# Crystals that contain nitrogen: minimum optical phonon frequency and Young's modulus

Below you find the minimum optical phonon frequency and Young's modulus of 18 crystals that contain nitrogen. None of these values were measured. They were calculated with PBE in VASP 6.6.1.

| crystal | min. optical phonon at Γ (cm⁻¹) | Young's modulus (GPa) |
|---|---|---|
| TaN (WC type) | 511.6 | 582.0 |
| NbN (WC type) | 505.1 | 523.9 |
| B4P3N (P-43m) | 333.2 | 412.4 |
| NbN (I4_1md) | 215.2 | 560.1 |
| Sc3HfN4 (Pm-3m) | 192.2 | 410.0 |
| Sc4AlN5 (C2/m) | 191.0 | 360.3 |
| YSc4N5 (I4/m) | 180.9 | 341.6 |
| AlGa2N3 (Imm2) | 173.4 | 270.0 |
| TaMoN2 (P-3m1) | 163.3 | 527.9 |
| SiGe3N4O2 (P1) | 147.1 | 149.2 |
| Ge2N2O (Cmc2_1) | 136.2 | 144.2 |
| Sc4InN5 (I4/mmm) | 110.3 | 324.8 |
| ScAlIn2N4 (Cm) | 94.2 | 156.3 |
| YAl2InN4 (P3m1) | 60.6 | 122.7 |
| Mg3PN (Pnma) | 60.0 | 163.1 |
| Y2Sc3N5 (I4/mmm) | 55.0 | 321.2 |
| Hf5SiN8 (F-43m) | 42.5 | 277.0 |
| HfGeN2 (R-3m) | -154.8 | 245.1 |

Which crystal has the highest Young's modulus? The answer is TaN, with 582.0 GPa. The lowest Young's modulus is found for YAl2InN4, with 122.7 GPa. The Young's modulus and the minimum optical phonon frequency tend to move together. Where the Young's modulus is higher, the minimum optical phonon frequency is usually higher too. A few crystals may not follow this. Not every crystal follows this trend. Compare Y2Sc3N5 with SiGe3N4O2. Y2Sc3N5 has the higher Young's modulus of the two, 321.2 GPa against 149.2 GPa. Yet its minimum optical phonon frequency is lower, 55.0 cm⁻¹ against 147.1 cm⁻¹. The table contains 3 crystals that contain germanium. For these, the mean Young's modulus comes to 179.5 GPa. For all others it comes to 356.9 GPa. Here is a simple rule for reading this table. Each negative frequency is really an imaginary one. Imaginary frequencies tell us that the structure is unstable in this form.